### Crystals of space group Ibam: volume per atom and density

Below you will find 7 crystals of space group Ibam, each with its volume per atom and density. These numbers were calculated, not measured: the method is r2SCAN, and the program is VASP 6.6.1.

| crystal | volume per atom (Å³) | density (g/cm³) |
|---|---|---|
| Na3AlP2 | 22.2 | 1.973 |
| K2SnAs2 | 34.0 | 3.390 |
| Na2SnAs2 | 28.1 | 3.711 |
| Rb2SnAs2 | 36.9 | 3.954 |
| Cs2SnAs2 | 40.6 | 4.370 |
| Sr2ZnBi2 | 33.8 | 6.480 |
| Hf | 22.4 | 13.244 |

The volume per atom runs from 22.2 Å³ for Na3AlP2 up to 40.6 Å³ for Cs2SnAs2. Knowing the density of a crystal here does not tell you much about its volume per atom. A useful rule: density equals mean atomic mass over volume per atom. If the mass is in u and the volume in Å³, a factor of 1.6605 turns the result into g/cm³.